I ran PBEsol calculations in SIESTA 5.4.2 for 7 films that contain indium, and the table below gives the work function and mean nearest-neighbour distance that came out of them.

| crystal | crystal structure | film | work function (eV) | mean nearest-neighbour distance (Å) |
|---|---|---|---|---|
| InN(110) | – | 8 Å, In at the surface | 4.42 | 2.28 |
| InS(010) | Pnnm | 21.4 Å | 4.24 | 2.58 |
| In5Pd2(001) | – | 13 Å, Pd at the surface | 4.11 | 2.73 |
| Ga4In2Cu3Au9(110) | – | 8 Å, Ga at the surface | 4.70 | 2.74 |
| LiIn2Ru(110) | Heusler | 9.1 Å | 4.03 | 2.75 |
| LiIn(110) | CsCl type | 18.9 Å | 3.34 | 2.94 |
| Mg9In6Sn5(0001) | – | 13 Å, In at the surface | 3.84 | 3.08 |

The work function and the mean nearest-neighbour distance broadly run against each other here, so that a larger work function usually comes with a smaller mean nearest-neighbour distance. An example that does not follow the pattern is Ga4In2Cu3Au9(110), whose work function of 4.70 eV exceeds the 4.24 eV of InS(010), while the mean nearest-neighbour distance of Ga4In2Cu3Au9(110) (2.74 Å) is larger than that of InS(010) (2.58 Å). No crystal in the table has a mean nearest-neighbour distance above that of Mg9In6Sn5(0001), which is 3.08 Å, or below that of InN(110), which is 2.28 Å.